# Calculated maximum gap near the Fermi level, change in volume per atom and substitution energy for point defects in crystals that contain lithium

Values of maximum gap near the Fermi level, change in volume per atom and substitution energy for 8 point defects in crystals that contain lithium follow. They were calculated with PBE in the unnamed plane-wave code.

\begin{tabular}{lrrrrr}
\hline
crystal & crystal structure & defect & max. gap near the Fermi level (eV) & change in volume (\%) & substitution energy (eV) \\
\hline
LiAuTe & Fddd & Mg-doped, cell of 24 atoms & 0.373 & -3.420 & -0.723 \\
LiCrO2 & C2/m & F-doped, cell of 32 atoms & 0.748 & 1.511 & 1.015 \\
LiC & Immm & Ca-doped, −1\% biaxial strain in the (001) plane, cell of 64 atoms & 3.015 & 1.816 & 1.044 \\
LiAgCl2 & C2/m & Na-doped, cell of 32 atoms & 2.018 & 1.837 & -0.040 \\
Li2TaNbO6 & R3 & Cd-doped, cell of 40 atoms & 3.116 & 2.770 & 3.881 \\
Li4SiO4 & P-1 & F-doped, cell of 36 atoms & 4.363 & 2.848 & 2.644 \\
Li3N & P6/mmm & Se-doped, +1\% biaxial strain in the (0001) plane, cell of 32 atoms & 0.792 & 4.656 & -0.462 \\
NaLiAg2O2 & C2/c & Pb-doped, cell of 24 atoms & 1.211 & 5.790 & 2.616 \\
\hline
\end{tabular}

A higher substitution energy tends to go with a larger maximum gap near the Fermi level, with some exceptions. Compared with Na-doped LiAgCl2, F-doped LiCrO2 has the higher substitution energy (1.015 eV against -0.040 eV), yet its maximum gap near the Fermi level of 0.748 eV is smaller than the 2.018 eV of Na-doped LiAgCl2.

Defect energies are for neutral defects, with atoms exchanged with the pure elements.